Calculated maximum atomic spin moment and work function, films that contain iron

I computed maximum atomic spin moment and work function for 9 films that contain iron with r2SCAN+rVV10, using VASP 6.6.1. The results are in the table. I relaxed all crystal structures with PBEsol before these calculations.

\begin{tabular}{lrrrr}
\hline
crystal & crystal structure & film & max. spin moment of an atom (μB) & work function (eV) \\
\hline
Fe2B(101) & I4/mcm & 8.0 Å & 2.79 & 4.3 \\
Fe4Co(001) & I4/mmm & 14.1 Å & 3.10 & 3.9 \\
Fe3Ge(111) & Cu3Au type & 8.3 Å & 2.70 & 4.7 \\
FeSb2(010) & Pnnm & 9.6 Å & 2.36 & 4.9 \\
Fe3Pd(111) & Cu3Au type & 4.2 Å & 3.02 & 4.7 \\
AlFe3(111) & Cu3Au type & 6.2 Å & 2.71 & 4.9 \\
Fe2PdPt(100) & I4/mmm & 5.7 Å & 3.34 & 4.8 \\
FeNi(11-20) & WC type & 4.9 Å & 3.14 & 4.3 \\
FePd(10-10) & NiAs type & 7.0 Å & 3.19 & 4.9 \\
\hline
\end{tabular}

Sorting by work function gives no clear order in the maximum atomic spin moment. Crystals that contain palladium (3 of them) show a mean maximum atomic spin moment of 3.18 μB. The others show 2.80 μB. The maximum atomic spin moment ranges from 2.36 μB for FeSb2(010) to 3.34 μB for Fe2PdPt(100).